**Table of formation energy and lattice parameter a for crystals of space group Fm-3m that contain oxygen**

This table lists the formation energy and lattice parameter a of 14 crystals of space group Fm-3m that contain oxygen, calculated with MACE-MPA-0 in MACE.

```
crystal,formation energy (eV/atom),a (Å)
CaTi2SnO6,-2.79,7.841
KLaTi2O6,-3.15,7.849
Ca2ZrHfO6,-3.32,8.264
Ba2RuBiO6,-1.95,8.591
Sr2ZrHfO6,-3.44,8.337
SrRu2PbO6,-1.46,7.997
Mg2ZrHfO6,-2.66,8.183
HfTiPb2O6,-2.57,8.127
Ba2LuRuO6,-2.63,8.349
LuYAl2O6,-3.32,7.368
HfSnPb2O6,-2.12,8.273
TaAlGe2O6,-2.08,7.744
Ca2AlRuO6,-2.42,7.662
Ba2ZrHfO6,-3.45,8.461
```

For this set, the formation energy and the lattice parameter a look largely unrelated. The series Mg2ZrHfO6 -2.66 eV/atom, Ca2ZrHfO6 -3.32 eV/atom, Sr2ZrHfO6 -3.44 eV/atom, Ba2ZrHfO6 -3.45 eV/atom swaps one element for the next one down its group, and each time the formation energy goes down.

Whether every one of these crystals can be made is not something these calculations show. A few exist only on paper.